This data set holds 9 films that contain zinc with their surface energy, ionisation energy and minimum direct gap, all calculated with PBEsol using Quantum ESPRESSO 7.5.

```
crystal	crystal structure	film	surface energy (J/m²)	ionisation energy (eV)	minimum direct gap (eV)
Zn2TeS(11-20)	R3m	4.0 Å	0.2	5.73	2.65
MgZnHgTe3(11-20)	P3m1	6.7 Å	0.3	5.27	1.50
Zn2SeS(11-20)	P3m1	7.8 Å	0.4	6.01	2.42
ZnBe3Se2S2(11-20)	R3m	7.2 Å	0.4	5.96	2.83
SrZn2SbAs(11-20)	P3m1	6.5 Å	0.6	3.86	0.59
ZnCdO2(11-20)	R3m	5.0 Å	0.8	5.70	1.06
ZnS(10-10)	P6_3mc	7.7 Å	0.9	5.12	0.99
MgZn3O4(100)	Imm2	8.6 Å	1.2	5.41	1.28
La2ZnNiO6(11-20)	R-3	8.2 Å	1.2	6.05	0.48
```

In most pairs of crystals, the one with the larger minimum direct gap had the lower surface energy. Not every pair followed it. MgZn3O4(100) had a larger minimum direct gap than SrZn2SbAs(11-20) (1.28 eV against 0.59 eV), but a surface energy of 1.2 J/m², which was higher than the 0.6 J/m² of SrZn2SbAs(11-20). Of the crystals in the table, 3 contain oxygen. Their mean surface energy was 1.1 J/m², against 0.5 J/m² for the others.